Films with (100) faces that contain germanium and their electron affinity and band gap

For 8 films with (100) faces that contain germanium, the electron affinity and band gap were calculated with LDA. The program used was SIESTA 5.4.2. The table below shows the results. All structures had first been relaxed with PBE. The properties were then calculated with another method.

| crystal | crystal structure | film | electron affinity (eV) | band gap (eV) |
|---|---|---|---|---|
| Ge4Se5S3(100) | C2 | 5.1 Å | 4.80 | 0.7 |
| Si5Ge(100) | Imm2 | 7.8 Å, H-capped | 3.68 | 1.1 |
| Si3GeC2(100) | C2 | 10.2 Å | 4.78 | 0.2 |
| MgGeN2(100) | Pna2_1 | 11.1 Å | 3.70 | 1.2 |
| Ge3Sn(100) | Pmn2_1 | 8.4 Å, H-capped | 3.71 | 1.1 |
| Si3Ge2C(100) | Imm2 | 3.6 Å | 4.30 | 0.8 |
| SiGe2Sn(100) | C2/m | 6.8 Å, H-capped | 4.34 | 0.2 |
| SiGe5(100) | I-4m2 | 4.0 Å, H-capped | 3.23 | 1.8 |

When the crystals are compared by electron affinity, those with a larger electron affinity mostly have a smaller band gap. Compare Ge4Se5S3(100) and SiGe2Sn(100). Ge4Se5S3(100) has the larger electron affinity, 4.80 eV against 4.34 eV. Its band gap, however, is larger: 0.7 eV against 0.2 eV.